For 8 crystals of three elements, the table gives the density, mean nearest-neighbour distance, formation energy and net spin moment per atom as calculated with PBE in VASP 6.6.1.

```
crystal,structure,density (g/cm³),mean nearest-neighbour distance (Å),formation energy (eV/atom),net moment per atom (μB)
CoAgRu2,P6/mmm,9.0,2.5117,1.132,1.2
Fe2CoNi2,Imm2,8.5,2.4889,-0.025,1.6
Mn2Ni2N,Cmmm,7.5,1.9322,-0.153,1.2
MnAlGe,P4/nmm,5.7,2.5406,-0.217,0.7
CeCuBi,half-Heusler,8.9,2.9290,-0.385,0.3
Mn2ZnSe4,spinel,5.3,2.5095,-0.499,1.1
MgCoO2,Ama2,3.8,1.9545,-1.629,0.8
TiCrO4,Cmmm,4.4,1.9290,-2.440,0.3
```

On average, the net spin moment per atom is 1.2 μB for the 3 crystals that contain cobalt and 0.7 μB for the others. Where the formation energy is higher, the net spin moment per atom tends to be larger too. The tendency fails for MnAlGe against Mn2ZnSe4: the formation energy of MnAlGe is higher (-0.217 eV/atom versus -0.499 eV/atom), and still its net spin moment per atom is smaller (0.7 μB versus 1.1 μB). We expect PBE to give slightly larger volumes than measurement, and hence slightly lower densities.